Calculated elastic constant C33, density, elastic constant C13 and elastic constant C12 are given for 11 crystals that contain iron. The calculations used MEAM and were run in LAMMPS.

| crystal | structure | C33 (GPa) | density (g/cm³) | C13 (GPa) | C12 (GPa) |
|---|---|---|---|---|---|
| MnFe2Ni9 | P-3m1 | 321.4 | 8.54 | 113 | 126 |
| FeCo4Ni3 | P-4m2 | 279.6 | 8.70 | 159 | 173 |
| FeCoNi6 | P4/mmm | 276.4 | 8.72 | 147 | 151 |
| MnFe2CoNi8 | P4/mmm | 273.4 | 8.56 | 140 | 138 |
| Mn2FeCo9 | P4/mmm | 264.4 | 8.59 | 161 | 165 |
| Fe4CoNi3 | P4mm | 244.2 | 8.31 | 146 | 84 |
| MnFe2Co | P4mm | 241.3 | 8.05 | 152 | 168 |
| Fe9Co5Ni2 | P4/mmm | 228.9 | 8.19 | 191 | 189 |
| Fe3Co2Ni | P4/mmm | 222.2 | 8.20 | 190 | 188 |
| MnFe5CoNi | P4/mmm | 221.9 | 7.99 | 157 | 56 |
| Mn3Fe2Ni5 | P4/mmm | 194.5 | 8.10 | 153 | 222 |

The density and the elastic constant C33 broadly rise together: a higher density usually comes with a higher elastic constant C33. A counterexample is FeCoNi6 against MnFe2Ni9: its density is higher (8.72 g/cm³ against 8.54 g/cm³), but its elastic constant C33 of 276.4 GPa is lower than the 321.4 GPa of MnFe2Ni9. Of the crystals listed, FeCoNi6 has the highest density, at 8.72 g/cm³, and MnFe5CoNi the lowest, at 7.99 g/cm³.